### Computed Young's modulus, minimum direct gap and Debye temperature, crystals of two elements

The unnamed code was used with r2SCAN+rVV10 to calculate the Young's modulus, minimum direct gap and Debye temperature of the 10 crystals of two elements tabulated below.

```
crystal,structure,Young's modulus (GPa),minimum direct gap (eV),elastic Debye temperature (K)
SrO2,I4/mmm,130.7,3.413,453
ZnO,wurtzite,110.9,1.192,390
RuSb2,Pnnm,221.0,0.619,378
ScN,rock salt,409.6,1.265,923
RuAs2,Pnnm,294.6,0.954,493
SiGe,Imm2,152.3,1.302,475
RuP2,Pnnm,370.3,1.135,671
SiGe,wurtzite,153.1,0.793,477
Al2O3,R-3,350.4,6.921,974
ZnO,zinc blende,108.4,1.085,386
```

As a rule, though not without exception, a higher Young's modulus is accompanied by a higher Debye temperature in this set. One counter-example is RuSb2, whose Young's modulus of 221.0 GPa is higher than the 130.7 GPa of SrO2. Even so, its Debye temperature is lower, at 378 K compared with 453 K. The series RuP2 370.3 GPa, RuAs2 294.6 GPa, RuSb2 221.0 GPa replaces one element by the next member of its group each time, and the Young's modulus decreases throughout. The values of Young's modulus span from 108.4 GPa (ZnO (zinc blende)) up to 409.6 GPa (ScN).